# Crystals of the WC type: density of states near the Fermi level, mean nearest-neighbour distance and lattice parameter c

Here we collect 10 crystals of the WC type. For each one the table gives the density of states near the Fermi level, mean nearest-neighbour distance and lattice parameter c, calculated with LDA using GPAW.

```
crystal,DOS within 0.2 eV of the Fermi level (states/eV per atom),mean nearest-neighbour distance (Å),c (Å)
NbRu,1.1,2.71,4.3470
NiAg,1.1,2.64,4.3019
IrMo,0.8,2.71,4.4008
CuMo,0.7,2.62,4.4575
AlMo,0.6,2.72,4.3726
WN,0.5,2.16,2.8458
MoC,0.2,2.17,2.7862
InN,0.2,2.33,2.8808
HfS,0.1,2.56,3.3808
TaN,0.0,2.20,2.8481
```

NbRu and AlMo have nearly the same mean nearest-neighbour distance (2.71 Å and 2.72 Å), but their density of states near the Fermi level differs clearly: 1.1 states/eV per atom against 0.6 states/eV per atom. Crystals with a larger mean nearest-neighbour distance tend to have a higher density of states near the Fermi level as well, though not in every case. Not every pair follows this. For AlMo the mean nearest-neighbour distance is 2.72 Å and the density of states near the Fermi level is 0.6 states/eV per atom. For NiAg they are 2.64 Å and 1.1 states/eV per atom. So the larger mean nearest-neighbour distance here comes with the lower density of states near the Fermi level. The mean density of states near the Fermi level is 0.2 states/eV per atom for the 3 crystals that contain nitrogen and 0.7 states/eV per atom for all others.